Below are the volume per atom, Young's modulus, lattice parameter c and formation energy of 6 crystals of space group P4/m. All values were calculated with MACE-MPA-0+D3(BJ) in MACE.

```
crystal,volume per atom (Å³),Young's modulus (GPa),c (Å),formation energy (eV/atom)
Sr2HfPbO6,14.334,195.94,4.2304,-2.7829
Sr2ZrHfO6,13.943,237.08,4.1862,-3.5553
Sr2ZrSnO6,13.815,216.72,4.1846,-2.9869
Sr2HfSnO6,13.559,231.41,4.1471,-3.0719
Sr2ZrTiO6,13.088,247.89,4.1139,-3.4067
Na2TaNbO6,12.103,250.41,3.9888,-2.7333
```

Crystals with a larger lattice parameter c mostly had a lower Young's modulus. This did not hold for Sr2ZrHfO6 and Sr2ZrSnO6. Sr2ZrHfO6 had a larger lattice parameter c (4.1862 Å, against 4.1846 Å for Sr2ZrSnO6), and yet its Young's modulus was higher: 237.08 GPa against 216.72 GPa. Na2TaNbO6 had the highest Young's modulus, 250.41 GPa, and Sr2HfPbO6 the lowest, 195.94 GPa.